Band gaps for a set of crystals that contain indium

Listed below are the calculated band gaps of 10 crystals that contain indium. The calculations were done with HSE06 in the unnamed plane-wave code. All structures were taken from an earlier relaxation with PBEsol. The column with the mean atomic mass contains no calculated values. These follow from the formula of each crystal.

```
crystal      structure  band gap (eV)  mean atomic mass (u)
BaIn2           P4/nmm            0.0                 122.3
GaIn3Sb3N           Pm            0.0                  99.2
Al2InP2N          P3m1            0.0                  40.8
ScInTe2           R-3m            0.0                 103.7
InAs       zinc blende            0.5                  94.9
InBPN              R3m            0.9                  42.7
LaIn2N3          P-3m1            1.3                  68.4
AlInCu2O4         C2/m            2.3                  41.6
ScAl2InN4          I-4            3.8                  33.7
AlInO3        P6_3/mmc            4.0                  38.0
```

Looking down the table, one sees that the mean atomic mass mostly runs opposite to the band gap: crystals with a larger band gap usually have a lower mean atomic mass. LaIn2N3 is an exception to this trend: its band gap is larger than that of Al2InP2N (1.3 eV against 0.0 eV), yet its mean atomic mass is higher (68.4 u against 40.8 u). If the table is split into the 4 crystals that contain aluminium and the others, the mean band gap is 2.5 eV for the first group and 0.5 eV for the second.